### Maximum gap near the Fermi level, change in volume per atom, distance to the site's neighbours and substitution energy for a set of aluminium-doped crystals that contain sulfur

This table gives calculated values of maximum gap near the Fermi level, change in volume per atom, distance to the site's neighbours and substitution energy for 8 aluminium-doped crystals that contain sulfur. The calculations were done with PBEsol in GPAW.

```
crystal	crystal structure	defect	max. gap near the Fermi level (eV)	change in volume (%)	mean distance to neighbours (Å)	substitution energy (eV)
Zn6TeSeS4	R3	Al-doped, cell of 24 atoms	1.286	1.5	2.39	1.0
Cd4Hg2SeS5	P3m1	Al-doped, cell of 36 atoms	0.431	-0.5	2.38	-1.1
Li2GePbS4	I-42m	Al-doped, cell of 32 atoms	2.072	-0.3	2.25	-0.5
ZnS	wurtzite	Al-doped, cell of 36 atoms	2.132	0.8	2.29	1.1
Cd2SeS	P3m1	Al-doped, cell of 36 atoms	0.358	-0.4	2.35	0.0
Zn3Cd3SeS5	Cm	Al-doped, cell of 24 atoms	0.987	1.8	2.37	0.6
Cu2ZnSnS4	I-42m	Al-doped, cell of 32 atoms	0.210	-1.8	2.28	-1.6
Zn3P2S8	P-4n2	Al-doped, cell of 26 atoms	1.886	-0.3	2.28	0.8
```

Broadly speaking, where the substitution energy is higher, the change in volume per atom is larger as well. Not every pair follows this. The change in volume per atom of Al-doped ZnS (0.8 %) is smaller than that of Al-doped Zn3Cd3SeS5 (1.8 %), even though Al-doped ZnS has a higher substitution energy, 1.1 eV against 0.6 eV.

The defects are neutral, and their energies are for atoms exchanged with the pure elements.